## Computed minimum direct gaps of crystals of space group C2/m that contain oxygen

We look at 17 crystals of space group C2/m that contain oxygen in this table. The minimum direct gaps were calculated with HSE06, using VASP. We did not relax the structures with the same method. That step was done with r2SCAN. The mean atomic mass is not a calculated result. It follows from the formula.

| crystal | minimum direct gap (eV) | mean atomic mass (u) |
|---|---|---|
| Al2O3 | 6.889 | 20.4 |
| MgTiO3 | 5.589 | 24.0 |
| V2Zn2O7 | 3.636 | 31.3 |
| Y2Si2O7 | 6.607 | 31.5 |
| GaCuSiO4 | 1.540 | 32.2 |
| ScGaO3 | 5.866 | 32.5 |
| HfSi3O8 | 5.277 | 32.6 |
| Zn2As2O7 | 4.484 | 35.7 |
| Ga4GeO8 | 4.196 | 36.9 |
| Ga2O3 | 4.217 | 37.5 |
| HfTi3O8 | 3.411 | 37.5 |
| AlInO3 | 3.859 | 38.0 |
| NbCuO3 | 2.266 | 40.9 |
| La2ScAlO6 | 5.541 | 44.6 |
| HfSiSn2O8 | 4.268 | 47.7 |
| TaGaO4 | 6.053 | 52.4 |
| Ta2O5 | 4.757 | 63.1 |

Of all crystals here, Al2O3 has the largest minimum direct gap: 6.889 eV. GaCuSiO4 has the smallest minimum direct gap: 1.540 eV. Sort the crystals by the minimum direct gap, and the mean atomic mass shows no clear pattern. Compare MgTiO3 with La2ScAlO6. The minimum direct gap is almost equal (5.589 eV and 5.541 eV). The mean atomic mass is not: 24.0 u for MgTiO3, 44.6 u for La2ScAlO6.